**Effective hole mass and band gap of crystals that contain oxygen**

The table lists effective hole mass and band gap for 8 crystals that contain oxygen, calculated with AM05 in SIESTA 5.4.2. Structures were relaxed beforehand with r2SCAN. Unlike the other columns, the mean atomic mass is taken from the formula.

| crystal | structure | hole mass (mₑ) | mean atomic mass (u) | band gap (eV) |
|---|---|---|---|---|
| TiO2 | fluorite | 0.57 | 27 | 1.083 |
| ZrO2 | fluorite | 0.70 | 41 | 3.236 |
| LaTiAlPbO6 | P4/nmm | 0.96 | 52 | 1.564 |
| LaTiAlPbO6 | P4_2/mmc | 0.88 | 52 | 2.160 |
| HfSn3O8 | C2/m | 1.59 | 55 | 1.793 |
| HfO2 | fluorite | 0.71 | 70 | 3.786 |
| Ba3Ta2PbO9 | P6_3/mmc | 0.90 | 75 | 3.057 |
| WPbO4 | P2_13 | 4.24 | 76 | 4.436 |

WPbO4 has the largest effective hole mass (4.24 mₑ), TiO2 the smallest effective hole mass (0.57 mₑ). On the whole, the effective hole mass is larger where the mean atomic mass is higher. HfO2 is an exception: its mean atomic mass is higher than that of LaTiAlPbO6 (P4/nmm) (70 u against 52 u), yet its effective hole mass is smaller (0.71 mₑ against 0.96 mₑ). Along TiO2 0.57 mₑ, ZrO2 0.70 mₑ, HfO2 0.71 mₑ, where one element descends its group, the effective hole mass rises steadily.